Computed minimum optical phonon frequency and density of crystals of space group Amm2 that contain oxygen

Here are 10 crystals of space group Amm2 that contain oxygen with their minimum optical phonon frequency and density. None of these numbers were measured. They come from LDA calculations run in VASP 6.6.1.

```
crystal    min. optical phonon at Γ (cm⁻¹)  density (g/cm³)
VSbO5                                 −516             4.84
SnSiO3                                −357             5.09
CaHf2SnO6                              −90             7.54
Ba2ZrTiO6                               96             6.24
Mg2HfPbO6                             −158             6.22
Ba2HfTiO6                              100             7.43
Ba2TiPbO6                               86             7.38
GeSnO3                                −222             6.12
SrCaHf2O6                              −98             7.21
Hf2SnPbO6                             −103             9.44
```

There is a clear trend. A higher density tends to come with a higher minimum optical phonon frequency. A few crystals may break it. Not every crystal fits. Hf2SnPbO6 has a higher density than Ba2ZrTiO6, 9.44 g/cm³ against 6.24 g/cm³. Yet its minimum optical phonon frequency is lower, −103 cm⁻¹ against 96 cm⁻¹. On average, the density is 7.57 g/cm³ for the 5 crystals that contain hafnium, and 5.93 g/cm³ for the others. By density, Ba2ZrTiO6 and Mg2HfPbO6 are almost twins, at 6.24 g/cm³ and 6.22 g/cm³. By minimum optical phonon frequency they are not. It is 96 cm⁻¹ for Ba2ZrTiO6 and −158 cm⁻¹ for Mg2HfPbO6. Not every frequency in the table is a real one. The negative entries are imaginary frequencies. They signal that the structure is not stable in this arrangement.